### The densities of states near the Fermi level of crystals that contain antimony compared

The densities of states near the Fermi level of 8 crystals that contain antimony were calculated with AM05 in Quantum ESPRESSO 7.5, and the results are collected in the following table. The crystal structures used here had been relaxed beforehand with another method, PBE. The mean atomic mass in the table is not a result of the calculations but follows directly from the formula.

```
crystal           DOS within 0.2 eV of the Fermi level (states/eV per atom)  mean atomic mass (u)
In3Sb2P (I4/mmm)                                                       0.61                   103
BaCaBi2Sb2 (Cm)                                                        0.50                   140
PdSb (NiAs type)                                                       0.48                   114
Ga3Sb2P (I4/mmm)                                                       0.48                    81
NiSb2 (Pnnm)                                                           0.43                   101
PdBiSb (P-1)                                                           0.41                   146
SnSb7 (R3m)                                                            0.33                   121
GaB2Sb2As (P3m1)                                                       0.17                    68
```

The density of states near the Fermi level ranges from 0.17 states/eV per atom for GaB2Sb2As up to 0.61 states/eV per atom for In3Sb2P. No clear connection between the density of states near the Fermi level and the mean atomic mass can be read from these values.